**Notes on films that contain chlorine: surface energy and band gap**

The following 10 films that contain chlorine were calculated with PBEsol. The program was the unnamed code. The table shows their surface energy and band gap.

```
crystal             crystal structure    film  surface energy (J/m²)  band gap (eV)
NaLi2Sc3N3Cl3(010)                 Cm  10.0 Å                   1.15           2.46
LiAuAsCl(010)                    Pmmn  11.9 Å                   0.49           0.00
PbClF(100)                     P4/nmm   6.1 Å                   0.38           3.28
Li2HCl(10-10)                    R-3m   3.8 Å                   0.31           3.34
Cd2H2BrClO2(11-20)               P3m1   3.7 Å                   0.27           3.36
CsCl(110)                   CsCl type   5.8 Å                   0.16           4.46
CsCrCl3(010)                     C2/m  14.2 Å                   0.16           0.00
CsCuBrCl2(100)                   Cmcm   7.2 Å                   0.15           0.00
Mg2BrCl3(11-20)                 P-6m2   6.5 Å                   0.08           3.08
Rb2SbCl6(111)                   Fm-3m  17.5 Å                   0.06           0.00
```

In this table, the surface energy and the band gap show no clear relation.